Each of the 8 films that contain phosphorus below appears with its surface energy and mean nearest-neighbour distance. The values come from calculations with SevenNet-l3i5 in SevenNet.

| crystal | crystal structure | film | surface energy (J/m²) | mean nearest-neighbour distance (Å) |
|---|---|---|---|---|
| CaAg2P2(100) | I4/mmm | 4.2 Å | 0.60 | 2.5032 |
| Al2AsP(11-20) | P3m1 | 6.0 Å | 0.77 | 2.3758 |
| Al2Ga3As4P(11-20) | R3m | 4.0 Å | 0.52 | 2.3935 |
| Al2Ga2PN3(110) | Fmm2 | 4.8 Å | 1.33 | 1.8374 |
| In6SbAs3P2(10-10) | P31m | 19.3 Å | 0.46 | 2.6289 |
| MoP2(010) | Cmc2_1 | 11.1 Å | 0.76 | 2.2816 |
| Ga4As3P(11-20) | R3m | 10.1 Å | 0.57 | 2.4208 |
| GaTlAsP(11-20) | R3m | 4.1 Å | 0.34 | 2.4247 |

At the top of the range in mean nearest-neighbour distance stands In6SbAs3P2(10-10) with 2.6289 Å. At the bottom stands Al2Ga2PN3(110) with 1.8374 Å. A higher surface energy usually goes with a smaller mean nearest-neighbour distance, although the trend is not strict. One exception involves CaAg2P2(100) and Al2Ga3As4P(11-20). Although CaAg2P2(100) has the higher surface energy, with 0.60 J/m² against 0.52 J/m², its mean nearest-neighbour distance of 2.5032 Å is larger than that of Al2Ga3As4P(11-20), 2.3935 Å.